Minimum optical phonon frequency, Debye temperature and Young's modulus for a set of crystals of space group Amm2

Given: the minimum optical phonon frequency, Debye temperature and Young's modulus of 6 crystals of space group Amm2, as calculated with PBEsol in Quantum ESPRESSO. The mean atomic mass needs no calculation of the crystal. The formula gives it.

```
crystal    min. optical phonon at Γ (cm⁻¹)  elastic Debye temperature (K)  mean atomic mass (u)  Young's modulus (GPa)
K4Ag2BiAs                               50                            155                 82.00                     24
CsRbCu2O4                               62                            220                 51.18                     36
RbKCu2O4                                77                            267                 39.46                     42
ZrSi3C4                                147                            673                 27.94                    218
HfSi3C4                                130                            588                 38.85                    231
TiSi3C4                                185                            860                 22.52                    287
```

Sorting by Debye temperature reproduces the order by minimum optical phonon frequency exactly. For the 3 crystals that contain carbon, the mean minimum optical phonon frequency is 154 cm⁻¹. For the rest it is 63 cm⁻¹. TiSi3C4 has the highest minimum optical phonon frequency in the table, 185 cm⁻¹. K4Ag2BiAs has the lowest minimum optical phonon frequency, 50 cm⁻¹. Across TiSi3C4 185 cm⁻¹, ZrSi3C4 147 cm⁻¹, HfSi3C4 130 cm⁻¹, where one element moves down its group, the minimum optical phonon frequency drops step by step.